### A table of computed ionisation energy, minimum direct gap and electron affinity for films that contain cadmium

We report the ionisation energy, minimum direct gap and electron affinity of 6 films that contain cadmium. All values were computed with LDA in GPAW 26.7.0. We used structures relaxed previously with PBE.

```
crystal         crystal structure                    film  ionisation energy (eV)  minimum direct gap (eV)  electron affinity (eV)
MgCdTe2(11-20)                R3m                   7.0 Å                    5.71                      1.8                     4.0
Cd2SeS(11-20)                   –  8 Å, Se at the surface                    6.21                      1.6                     4.6
Cd3TeSeS(010)                  Cm                   8.8 Å                    5.87                      1.3                     4.6
Cd3Te2S(100)                I-4m2                   6.8 Å                    5.52                      1.1                     4.4
CdTe(110)             zinc blende                  11.7 Å                    5.49                      1.1                     4.4
CdPbTe2(100)               Pmn2_1                   9.1 Å                    5.23                      0.9                     4.5
```

At 1.8 eV, MgCdTe2(11-20) shows the largest minimum direct gap of the set. CdPbTe2(100) shows the smallest, with 0.9 eV. In most cases, the crystals with a larger minimum direct gap also have a higher ionisation energy. MgCdTe2(11-20) and Cd2SeS(11-20) form an exception. MgCdTe2(11-20) leads in minimum direct gap, with 1.8 eV against 1.6 eV. Its ionisation energy is lower nonetheless, with 5.71 eV against 6.21 eV.